**Values of surface energy and mean nearest-neighbour distance in a set of films that contain titanium**

The table lists the surface energy and mean nearest-neighbour distance of 10 films that contain titanium, calculated with MACE-MPA-0 in MACE.

```
crystal            crystal structure    film  surface energy (J/m²)  mean nearest-neighbour distance (Å)
TiRu(110)                  CsCl type   8.7 Å                  2.403                               2.6208
TiTl2As2S6(10-10)                P-3  11.4 Å                  0.208                               2.4083
TiN(110)                   rock salt  13.4 Å                  2.579                               2.0767
TiFe(110)                  CsCl type   6.2 Å                  2.426                               2.5090
TiAl(110)                       Pmmm   9.5 Å                  1.273                               2.7580
TiO2(100)                   P4_2/mnm   4.6 Å                  0.567                               1.8261
TiTaSi3Ge(100)                    C2   6.3 Å                  1.759                               2.5835
Ti3Sn(001)                      Cmcm   4.7 Å                  1.468                               2.8035
HfTiSi4(110)                    F222   6.3 Å                  1.979                               2.5227
TiAl3(100)                    I4/mmm   5.8 Å                  1.737                               2.6994
```

The values of surface energy scatter without a clear dependence on mean nearest-neighbour distance. The surface energy is highest for TiN(110), at 2.579 J/m², and lowest for TiTl2As2S6(10-10), at 0.208 J/m².